The table below lists the mean nearest-neighbour distance, band gap and density of 11 crystals of space group P-3m1, as they were calculated with r2SCAN+D3(BJ) in the unnamed plane-wave code. The mean atomic mass listed in the table followed from the formula alone, not from the calculations.

| crystal | mean atomic mass (u) | mean nearest-neighbour distance (Å) | band gap (eV) | density (g/cm³) |
|---|---|---|---|---|
| In2Se3 | 93.3 | 2.7010 | 0.310 | 6.0 |
| Sb2O3 | 58.3 | 2.2312 | 0.637 | 6.9 |
| Pt3SnS8 | 80.0 | 2.4063 | 1.040 | 6.7 |
| TaNb3S8 | 59.7 | 2.4655 | 0.000 | 5.1 |
| Sb2Te | 123.7 | 2.9808 | 0.000 | 6.5 |
| NbW2C3 | 82.8 | 2.1758 | 0.000 | 13.0 |
| MgMn2O8 | 23.8 | 1.6292 | 1.825 | 3.0 |
| ZnH2O2 | 19.9 | 1.1913 | 3.199 | 4.2 |
| MoSeS | 69.0 | 2.4634 | 0.641 | 6.0 |
| PtTeS | 118.2 | 2.5573 | 0.000 | 9.4 |
| Zr2Te3Se | 107.4 | 2.8173 | 0.000 | 6.0 |

Crystals with a higher mean atomic mass tended to have a larger mean nearest-neighbour distance as well. This did not hold for NbW2C3 and TaNb3S8. The mean atomic mass of NbW2C3 was higher (82.8 u against 59.7 u), while its mean nearest-neighbour distance was smaller (2.1758 Å against 2.4655 Å). The mean nearest-neighbour distance ranged from 1.1913 Å for ZnH2O2 to 2.9808 Å for Sb2Te.